Using Elk with PBE, the density of states near the Fermi level and Fermi velocity were calculated for 10 crystals that contain cobalt, and the table below gives the values. The crystal structures had been relaxed beforehand with PBEsol.

| crystal | DOS within 0.2 eV of the Fermi level (states/eV per atom) | mean Fermi velocity (×10⁵ m/s) |
|---|---|---|
| CoPt (CsCl type) | 1.63 | 2.424 |
| Hf2VCo (P4/mmm) | 1.11 | 2.984 |
| TiCo (CsCl type) | 1.01 | 3.373 |
| BeCo (CsCl type) | 0.93 | 3.564 |
| CoSe (NiAs type) | 0.90 | 3.164 |
| CoCu (CsCl type) | 0.83 | 3.219 |
| CoTe (NiAs type) | 0.78 | 3.730 |
| Y2CoAg (P4/mmm) | 0.72 | 4.342 |
| CoH (rock salt) | 0.61 | 3.588 |
| HfCoSi2 (Pmmm) | 0.57 | 4.081 |

On the whole, a higher Fermi velocity goes with a lower density of states near the Fermi level in this table. An exception to the tendency is found in TiCo and CoSe, where the Fermi velocity is higher for TiCo (3.373 ×10⁵ m/s versus 3.164 ×10⁵ m/s) while the density of states near the Fermi level of TiCo is higher (1.01 states/eV per atom versus 0.90 states/eV per atom). At one end of the range lies CoPt, with a density of states near the Fermi level of 1.63 states/eV per atom. At the other lies HfCoSi2, with 0.57 states/eV per atom.